### Computed ionisation energy, band gap and electron affinity for a set of sheets that contain tellurium

This table gives calculated ionisation energy, band gap and electron affinity for 8 sheets that contain tellurium. The method is vdW-DF-cx, and the program is SIESTA. Before these calculations, all structures were relaxed with a different method, PBE+D3(BJ).

```
crystal,form,ionisation energy (eV),band gap (eV),electron affinity (eV)
Ga2TeSe,2 layers,4.97,1.1,3.87
MnBi2Te4,"parallel, Te over Bi",4.55,0.6,3.94
Sb2Te3,single layer,5.00,0.8,4.15
Bi2Te3,3 layers,4.91,0.5,4.40
Bi2Te2Se,single layer,5.45,1.0,4.46
Sc2Te3,2 layers,5.19,0.3,4.85
BiSbTeSe2,2 layers,5.41,0.6,4.85
MoTeS,2 layers,5.84,0.8,5.00
```

Of all entries, MoTeS shows the highest ionisation energy and MnBi2Te4 the lowest ionisation energy. In general, the electron affinity is larger where the ionisation energy is higher, though not in every case. Bi2Te2Se and Sc2Te3 go against the tendency. With 5.45 eV against 5.19 eV, the ionisation energy of Bi2Te2Se is higher, while its electron affinity, 4.46 eV, is smaller than that of Sc2Te3, 4.85 eV.